## Calculated density and mean nearest-neighbour distance of crystals that contain phosphorus

The table gives the density and mean nearest-neighbour distance calculated for 6 crystals that contain phosphorus. The calculations were performed with SIESTA 5.4.2 at the PBE level. Unlike the other columns, the mean atomic mass is determined by the composition alone and was not calculated.

```json
[
  {"crystal": "La4PS3 (Pm-3m)", "density (g/cm³)": 5.40, "mean atomic mass (u)": 85, "mean nearest-neighbour distance (Å)": 2.972},
  {"crystal": "InCd2P (Cmcm)", "density (g/cm³)": 6.12, "mean atomic mass (u)": 93, "mean nearest-neighbour distance (Å)": 2.792},
  {"crystal": "Al5Sb2P3 (Cm)", "density (g/cm³)": 3.20, "mean atomic mass (u)": 47, "mean nearest-neighbour distance (Å)": 2.458},
  {"crystal": "Ti2Pb2P3Cl3 (P-6m2)", "density (g/cm³)": 5.43, "mean atomic mass (u)": 71, "mean nearest-neighbour distance (Å)": 2.654},
  {"crystal": "TaNbP2 (Pc)", "density (g/cm³)": 8.72, "mean atomic mass (u)": 84, "mean nearest-neighbour distance (Å)": 2.539},
  {"crystal": "AlInAsP (Pm)", "density (g/cm³)": 4.06, "mean atomic mass (u)": 62, "mean nearest-neighbour distance (Å)": 2.479}
]
```

The smallest mean nearest-neighbour distance is obtained for Al5Sb2P3, with 2.458 Å, and the largest for La4PS3, with 2.972 Å. Crystals with a larger mean nearest-neighbour distance tend to have a higher mean atomic mass as well. Contrary to this tendency, La4PS3 has a larger mean nearest-neighbour distance than InCd2P (2.972 Å against 2.792 Å), while its mean atomic mass is lower (85 u against 93 u).